## Calculated mean nearest-neighbour distance, surface energy and work function for films that contain platinum

This table covers 7 films that contain platinum. For each, the mean nearest-neighbour distance, surface energy and work function were computed with LDA. The unnamed code was used.

| crystal | crystal structure | film | mean nearest-neighbour distance (Å) | surface energy (J/m²) | work function (eV) |
|---|---|---|---|---|---|
| FeCo2Pt(010) | C2/m | 5.2 Å | 2.37 | 2.76 | 4.9 |
| NiPtSi2(010) | Pmc2_1 | 22.9 Å | 2.30 | 2.45 | 5.0 |
| Cu4Pt(10-11) | R-3m | 6.7 Å | 2.43 | 2.08 | 5.1 |
| PdPtSi2(010) | Pmc2_1 | 5.9 Å | 2.35 | 2.32 | 5.2 |
| Cu3Pt(100) | P2/m | 8.4 Å | 2.44 | 2.34 | 5.2 |
| CoPt(11-20) | R-3m | 5.3 Å | 2.44 | 2.57 | 5.3 |
| Au2PtIr(11-20) | P-6m2 | 8.3 Å | 2.61 | 1.85 | 5.4 |

Of all entries, the work function of Au2PtIr(11-20) is largest (5.4 eV). That of FeCo2Pt(010) is smallest (4.9 eV). Crystals with a larger mean nearest-neighbour distance mostly have a larger work function as well. This is a tendency, not a strict rule. Cu4Pt(10-11) is an exception. Its mean nearest-neighbour distance is larger than that of PdPtSi2(010) (2.43 Å against 2.35 Å). Yet its work function, 5.1 eV, is smaller than that of PdPtSi2(010), 5.2 eV.